For 7 crystals of three elements, the degree of spin polarisation near the Fermi level, net spin moment per atom and volume per atom were calculated with PBE using SIESTA, and the results are given below.

| crystal | structure | degree of spin polarisation (%) | net moment per atom (μB) | volume per atom (Å³) |
|---|---|---|---|---|
| Ti2CoCu | P4/mmm | 6 | 0.113 | 13.83 |
| CoPd3Ge2 | Amm2 | 54 | 0.303 | 15.23 |
| Fe3Pd2Pt | P4/mmm | 56 | 1.677 | 13.93 |
| CoCu4Ag | Pm | 57 | 0.245 | 12.79 |
| Fe2NiPt | P2/m | 63 | 1.645 | 12.84 |
| Fe2CoPt | Cmmm | 66 | 1.901 | 12.90 |
| Co3Ag3Sn2 | Pmm2 | 68 | 0.593 | 16.63 |

Of all entries, the volume per atom of Co3Ag3Sn2 was largest (16.63 Å³), and that of CoCu4Ag was smallest (12.79 Å³). No clear relation between net spin moment per atom and volume per atom was seen in this table. Averaged over the 3 crystals that contain platinum, the volume per atom was 13.22 Å³. For the remaining crystals the mean was 14.62 Å³.

Volumes from PBE are usually slightly larger than measured ones, which makes the densities slightly too low.